**Calculated electron affinity, ionisation energy and minimum direct gap of films that contain antimony**

The table contains 8 films that contain antimony. For each crystal it shows the electron affinity, ionisation energy and minimum direct gap, calculated with PBE+D3(BJ) in CP2K. The crystal structures were relaxed beforehand with a different method, PBEsol.

```
crystal            crystal structure    film  electron affinity (eV)  ionisation energy (eV)  minimum direct gap (eV)
KSbO2(001)                      C2/c  11.5 Å                     2.6                     4.4                    1.847
In5Sb2As3(11-20)                 R3m   4.4 Å                     3.6                     5.0                    1.581
CaCd2Sb2(10-11)                P-3m1   7.1 Å                     3.7                     4.5                    0.872
Al2GaSb2As(100)                 Imm2   4.2 Å                     3.7                     5.2                    1.621
Ga4InSbAs4(11-20)                R3m   8.3 Å                     3.8                     4.7                    1.067
NaSbTeSe(11-20)                  R3m   6.3 Å                     4.0                     4.6                    0.628
Ga3Sb2As(100)                  I-4m2   8.4 Å                     4.1                     4.5                    0.442
CuSbS2(100)                     Pnma   6.0 Å                     4.6                     4.9                    0.352
```

- Among these crystals, the minimum direct gap ranges from 0.352 eV for CuSbS2(100) to 1.847 eV for KSbO2(001).
- As a rule of thumb for this table, the larger the minimum direct gap, the smaller the electron affinity. Not every pair of crystals follows it.
- The tendency does not hold for Al2GaSb2As(100) and In5Sb2As3(11-20). For Al2GaSb2As(100), the minimum direct gap is 1.621 eV and the electron affinity is 3.7 eV. For In5Sb2As3(11-20), they are 1.581 eV and 3.6 eV. So Al2GaSb2As(100) has the larger minimum direct gap but the larger electron affinity.